Computed density, formation energy and mean nearest-neighbour distance of crystals that contain indium

Calculated here with PBE in VASP: density, formation energy and mean nearest-neighbour distance of 10 crystals that contain indium, one row per crystal.

```
crystal      structure  density (g/cm³)  formation energy (eV/atom)  mean nearest-neighbour distance (Å)
LaInPdO4          I4mm              7.3                      −1.732                                2.170
Sc7InN8           P2/m              4.8                      −1.619                                2.250
Sc6AlInN8         P2/m              4.8                      −1.492                                2.215
Y2AlInN4         P-4m2              5.1                      −0.931                                2.136
In2CdTe2Se2       Aem2              5.3                      −0.463                                2.710
LiY2ZnIn2        P-6m2              5.7                      −0.399                                2.913
BaNaIn3P4        P-43m              3.9                      −0.246                                2.695
Al2InSb2As        P3m1              4.5                      −0.170                                2.661
Ga3In2As3N2       Imm2              5.7                      −0.044                                2.320
AlInBi2           R-3m              7.9                       0.118                                3.021
```

AlInBi2 has the highest formation energy of the set, 0.118 eV/atom, while the lowest formation energy is that of LaInPdO4, −1.732 eV/atom. There is a general tendency for a larger mean nearest-neighbour distance to come with a higher formation energy. An exception is In2CdTe2Se2 against Ga3In2As3N2. Its mean nearest-neighbour distance is larger (2.710 Å against 2.320 Å), yet its formation energy is lower (−0.463 eV/atom against −0.044 eV/atom). PBE usually gives volumes slightly larger than measured, and so densities slightly too low.